Computed mean nearest-neighbour distance and Fermi velocity of crystals of two elements

For 9 crystals of two elements, the table gives the mean nearest-neighbour distance and Fermi velocity. These values come from calculations with WC, carried out in SIESTA. The mean atomic mass in the table is taken from the formula rather than from the calculations.

```
crystal    structure  mean nearest-neighbour distance (Å)  mean atomic mass (u)  mean Fermi velocity (×10⁵ m/s)
LiAg            P3m1                                 2.76                 57.41                             9.8
NaCd            Pmmn                                 3.12                 67.70                             9.5
LiPd         WC type                                 2.61                 56.68                             7.6
HfRu       CsCl type                                 2.78                139.78                             7.0
NbAs       rock salt                                 2.63                 83.91                             5.2
SrBi            Cmcm                                 3.40                148.30                             4.2
TaAs       NiAs type                                 2.62                127.94                             3.5
TaRu       CsCl type                                 2.73                141.01                             3.4
TaAs     zinc blende                                 2.48                127.94                             2.9
```

If we compare the mean atomic mass with the Fermi velocity, the one generally rises as the other falls, though not in every case. One exception is SrBi compared with TaAs (zinc blende). Although the mean atomic mass of SrBi is higher, at 148.30 u against 127.94 u, its Fermi velocity of 4.2 ×10⁵ m/s is higher than the 2.9 ×10⁵ m/s of TaAs (zinc blende).